### Computed ionisation energy, minimum direct gap and electron affinity for sheets that contain tellurium

The table lists the calculated ionisation energy, minimum direct gap and electron affinity of 14 sheets that contain tellurium. All values were obtained with PBE0@PBE in GPAW. Prior to these calculations, all structures had been relaxed with PBE+D3(BJ).

```
crystal,form,ionisation energy (eV),minimum direct gap (eV),electron affinity (eV)
Ga3TeSe2,single layer,6.40,3.29,3.2
Ga4TeSe2S,2 layers,6.00,2.78,3.3
InTe,2 layers,5.61,2.13,3.6
GaTeCl,single layer,7.36,3.97,3.6
SbAsTe2S,single layer,5.33,1.85,3.6
As2Te3,single layer,5.33,1.84,3.7
In8Te2Se5S,single layer,6.66,2.93,3.7
Bi5SbTe9,2 layers,5.30,1.34,4.0
Bi2Te3,3 layers,5.28,1.19,4.1
CdPbTe2,3 layers,5.94,1.92,4.2
Bi2Te2S,2 layers,5.53,1.41,4.2
Bi2TeSe2,single layer,6.56,2.54,4.3
Bi2Te2Se,2 layers,5.47,1.28,4.3
Bi4Te2Se3S,2 layers,5.68,1.25,4.5
```

In general, a higher ionisation energy is accompanied by a larger minimum direct gap. This trend is not followed by Bi4Te2Se3S and SbAsTe2S. For Bi4Te2Se3S, the ionisation energy is 5.68 eV and the minimum direct gap is 1.25 eV, while for SbAsTe2S they are 5.33 eV and 1.85 eV. Thus the ionisation energy of Bi4Te2Se3S is higher, but its minimum direct gap is smaller.